**Calculated surface energy, work function and density of states near the Fermi level for films with (0001) faces**

Listed below are the surface energy, work function and density of states near the Fermi level of 8 films with (0001) faces. The values were calculated with ABINIT at the PBEsol level.

| crystal | crystal structure | film | surface energy (J/m²) | work function (eV) | DOS within 0.2 eV of the Fermi level (states/eV per atom) |
|---|---|---|---|---|---|
| Li(0001) | R-3m | 22.3 Å | 0.55 | 3.302 | 0.5 |
| Sc(0001) | hcp | 5.1 Å | 1.31 | 3.414 | 3.0 |
| Cd(0001) | hcp | 15.9 Å | 0.34 | 4.006 | 0.2 |
| MgAl2(0001) | CdI2 type | 21.5 Å | 1.05 | 4.076 | 0.4 |
| Pt2Si3(0001) | P6_3/mmc | 18.0 Å | 1.34 | 4.346 | 0.3 |
| Ag(0001) | P6_3/mmc | 7.1 Å | 0.97 | 4.567 | 0.3 |
| IrRu2(0001) | CdI2 type | 19.7 Å | 3.21 | 5.293 | 1.1 |
| Rh(0001) | hcp | 6.5 Å | 2.45 | 5.423 | 2.1 |

The upper end of the work function range is occupied by Rh(0001) (5.423 eV) and the lower end by Li(0001) (3.302 eV). A broad positive correlation between work function and surface energy is observed, with a larger work function mostly going together with a higher surface energy. One counterexample is found in Ag(0001), whose work function is larger than that of Sc(0001) (4.567 eV against 3.414 eV) while its surface energy is lower (0.97 J/m² against 1.31 J/m²).